Overview of the calculated outward shift of the neighbours and maximum shift of a host atom of point defects in crystals that contain magnesium

Listed below are the outward shift of the neighbours and maximum shift of a host atom of 10 point defects in crystals that contain magnesium, as calculated with MACE-MPA-0+D3(BJ) in MACE.

| crystal | crystal structure | defect | mean outward shift of neighbours (Å) | max. shift of a host atom (Å) |
|---|---|---|---|---|
| Mg3H4O5 | P-3m1 | H vacancy (site 1 of 2), cell of 47 atoms | -0.215 | 0.5 |
| MgZn2Te3 | P3m1 | Zn vacancy (site 1 of 2), cell of 23 atoms | -0.176 | 0.2 |
| Mg6ZnCdO8 | P4/mmm | O vacancy (next to 2 Cd and 4 Mg), cell of 31 atoms | -0.097 | 0.7 |
| Mg3ZnSi4N8 | P1 | N vacancy (site 4 of 8), cell of 31 atoms | -0.073 | 0.1 |
| MgCu2SnTe4 | I-4 | Mg-on-Sn antisite, cell of 32 atoms | -0.054 | 0.1 |
| MgZn2Cd3S6 | P3m1 | S vacancy (site 1 of 6), cell of 35 atoms | 0.010 | 0.8 |
| Mg2SiO4 | spinel | Si-on-Mg antisite, cell of 28 atoms | 0.041 | 0.1 |
| MgSb2O6 | P4_2/mnm | O vacancy (site 2 of 2), cell of 35 atoms | 0.076 | 0.2 |
| Mg2AsI | P3m1 | I vacancy, cell of 35 atoms | 0.099 | 0.1 |
| Mg4ZnCdO6 | Cm | Mg vacancy (site 1 of 4), cell of 35 atoms | 0.224 | 0.5 |

Values of the outward shift of the neighbours range from -0.215 Å for the H vacancy in Mg3H4O5 to 0.224 Å for the Mg vacancy in Mg4ZnCdO6. When the crystals are compared by outward shift of the neighbours, no consistent pattern in the maximum shift of a host atom emerges.